Band gap and surface energy across a set of films with (001) faces that contain iodine

Below are the band gap and surface energy of 9 films with (001) faces that contain iodine. All values come from calculations with PBEsol in VASP 6.6.1.

```
crystal      crystal structure    film  band gap (eV)  surface energy (J/m²)
InI(001)                  Cmcm  14.1 Å           1.49                   0.19
KI(001)              rock salt  10.5 Å           3.98                   0.10
AgIO4(001)              I4_1/a   5.8 Å           0.20                   0.20
BaI2(001)                 Pnma   5.3 Å           4.14                   0.09
PtI2(001)               P2_1/c  13.4 Å           0.60                   0.46
PbI2(001)               rutile   9.5 Å           2.14                   0.16
Li2HIO(001)               Pnma  13.0 Å           3.85                   0.22
SbTe2I(001)               Pmma   5.7 Å           0.00                   0.28
CsI3(001)                 Pnma  10.1 Å           1.90                   0.09
```

The band gap and the surface energy tend to move in opposite directions: crystals with a larger band gap mostly show a lower surface energy. The tendency does not hold for Li2HIO(001) and InI(001). Of the two, Li2HIO(001) has the larger band gap (3.85 eV against 1.49 eV), while its surface energy is higher: 0.22 J/m² against 0.19 J/m².